# Formation energy, minimum direct gap and effective electron mass of crystals of space group C2/m

In the table that follows, each of 16 crystals of space group C2/m is listed with its formation energy, minimum direct gap and effective electron mass, as calculated in VASP 6.6.1 with PBE.

| crystal | formation energy (eV/atom) | minimum direct gap (eV) | electron mass (mₑ) |
|---|---|---|---|
| Sc2Ga2SiO8 | -2.6395 | 3.03 | 0.46 |
| NaAg4Cl5 | -0.7212 | 1.46 | 0.30 |
| Ba2SnPbO6 | -1.9256 | 0.37 | 0.67 |
| TlAu3S2 | -0.0761 | 0.79 | 0.26 |
| InCu7O4 | -0.4331 | 0.68 | 0.23 |
| LuGaAg2O4 | -1.7526 | 1.14 | 0.33 |
| Hf2In2O7 | -2.5281 | 2.59 | 0.47 |
| Ag2CO3 | -0.6768 | 0.52 | 0.55 |
| Sc5Ga2N7 | -1.3344 | 1.05 | 0.34 |
| YAlSi2O7 | -3.0482 | 4.84 | 0.50 |
| LiHf2BiO6 | -2.5940 | 3.25 | 1.57 |
| AlGa2Cu3O6 | -1.5690 | 1.15 | 0.51 |
| Li7InO4 | -1.4291 | 1.29 | 0.65 |
| Al4SiO8 | -2.9217 | 4.53 | 0.39 |
| YAl3O6 | -3.0706 | 4.47 | 0.39 |
| Y2Si2O7 | -3.2554 | 4.87 | 0.52 |

The formation energy is highest for TlAu3S2, at -0.0761 eV/atom, and lowest for Y2Si2O7, at -3.2554 eV/atom. There is a general tendency for the formation energy to be lower in crystals whose minimum direct gap is larger, even if not every pair follows it. A case that runs against it is NaAg4Cl5, whose minimum direct gap of 1.46 eV exceeds the 0.37 eV of Ba2SnPbO6, while its formation energy of -0.7212 eV/atom is higher than the value for Ba2SnPbO6, -1.9256 eV/atom. Averaging the formation energy over the 3 crystals that contain yttrium gives -3.1247 eV/atom, compared with -1.5847 eV/atom for the rest. We should add that calculations like these do not establish that all of the crystals can be made. Some of them exist only on paper.